## Ionisation energy, minimum direct gap and electron affinity for films that contain zinc

For a first look at films that contain zinc, the table shows the ionisation energy, minimum direct gap and electron affinity of 6 of them, as calculated with WC in GPAW. A different method, LDA, was used earlier to relax the crystal structures.

| crystal | crystal structure | film | ionisation energy (eV) | minimum direct gap (eV) | electron affinity (eV) |
|---|---|---|---|---|---|
| ZnO(100) | P4_2/mnm | 11.1 Å | 5.7 | 1.0 | 4.7 |
| ZnSiAsP(11-20) | R3m | 3.8 Å | 5.6 | 1.4 | 4.2 |
| ZnCd2Sn3O9(0001) | – | 15 Å, Zn at the surface | 7.1 | 1.6 | 5.5 |
| Mg2ZnO3(10-10) | P-3m1 | 5.1 Å | 5.7 | 2.0 | 3.7 |
| Zn2TeSe(11-20) | P3m1 | 6.1 Å | 5.6 | 2.2 | 3.5 |
| Zn2AsBr(11-20) | R3m | 4.0 Å | 5.7 | 2.8 | 3.2 |

The largest minimum direct gap belongs to Zn2AsBr(11-20) (2.8 eV), and the smallest to ZnO(100) (1.0 eV). As a general tendency, the electron affinity is smaller where the minimum direct gap is larger. Here is one case that does not fit: the minimum direct gap is 1.6 eV for ZnCd2Sn3O9(0001) and 1.0 eV for ZnO(100), while the electron affinity is 5.5 eV for ZnCd2Sn3O9(0001) and 4.7 eV for ZnO(100), so ZnCd2Sn3O9(0001) has the larger electron affinity of the two.